## Minimum direct gaps of crystals that contain oxygen, as calculated

For 9 crystals that contain oxygen we calculated the minimum direct gaps with HSE03 in the unnamed code, and the table collects the results. One thing to keep in mind is that the structures were relaxed with r2SCAN before these calculations were done. Unlike the other columns, the mean atomic mass is fixed by the formula alone.

| crystal | structure | minimum direct gap (eV) | mean atomic mass (u) |
|---|---|---|---|
| SnO2 | P6_422 | 3.5 | 50 |
| BaZr2PbO6 | P4/mmm | 4.5 | 62 |
| Sc2AlInO6 | R3 | 5.3 | 33 |
| ZrTi3O8 | P2 | 4.1 | 30 |
| BaHfAl2O6 | R32 | 4.6 | 47 |
| GeO2 | P6_422 | 5.1 | 35 |
| AlHO2 | Pmn2_1 | 7.6 | 15 |
| Sc2GaInO6 | R3 | 4.7 | 37 |
| SrCu2O2 | I4_1/amd | 3.0 | 49 |

The minimum direct gap is largest for AlHO2 (7.6 eV) and smallest for SrCu2O2 (3.0 eV). The mean atomic mass and the minimum direct gap mostly pull in opposite directions here. Where the mean atomic mass is higher, the minimum direct gap is usually smaller. One pair that breaks the pattern is Sc2GaInO6 and ZrTi3O8. The mean atomic mass of Sc2GaInO6 is 37 u and that of ZrTi3O8 is 30 u, yet the minimum direct gap of Sc2GaInO6, 4.7 eV, is larger than the 4.1 eV of ZrTi3O8. For the 3 crystals that contain aluminium, the minimum direct gap averages 5.8 eV, compared with 4.2 eV for the remaining ones.